Below, electron–phonon coupling constant and formation energy for 18 crystals that contain vanadium. All of it was calculated in the unnamed plane-wave code at the r2SCAN level.

\begin{tabular}{lrr}
\hline
crystal & electron–phonon coupling λ & formation energy (eV/atom) \\
\hline
V7Pt (Im-3m) & 0.52 & -0.247 \\
ZrTaVSi6 (P2) & 0.25 & -0.435 \\
HfTi2VN4 (Pmm2) & 0.71 & -1.629 \\
HfV2C3 (P-3m1) & 1.05 & -0.690 \\
TiV2N (P4/nmm) & 0.53 & -1.003 \\
HfTaVN3 (P-6) & 0.50 & -1.271 \\
V2GaC (R3m) & 0.30 & -0.602 \\
VMo3 (Immm) & 0.25 & -0.106 \\
HfVB2 (P4/mmm) & 0.37 & -0.340 \\
Ta3VCN3 (P3m1) & 0.32 & -1.058 \\
Ta2VCN2 (Pm) & 0.40 & -0.905 \\
HfTaV2Ge2 (P4mm) & 0.27 & -0.568 \\
VMo7 (P4/mmm) & 0.33 & -0.062 \\
V4C3O (Cmmm) & 0.59 & -0.974 \\
V3CN2 (Amm2) & 0.31 & -0.846 \\
TaNbVN3 (P-6) & 0.17 & -1.246 \\
V5Ru (Cmmm) & 0.58 & -0.246 \\
V6CN2 (P-31m) & 0.40 & -0.939 \\
\hline
\end{tabular}

The electron–phonon coupling constant spans from TaNbVN3, at 0.17, to HfV2C3, at 1.05. Sorting by formation energy does not put the electron–phonon coupling constant in any recognisable order. Averaged over the 5 crystals that contain hafnium, the electron–phonon coupling constant is 0.58, against 0.38 for the rest.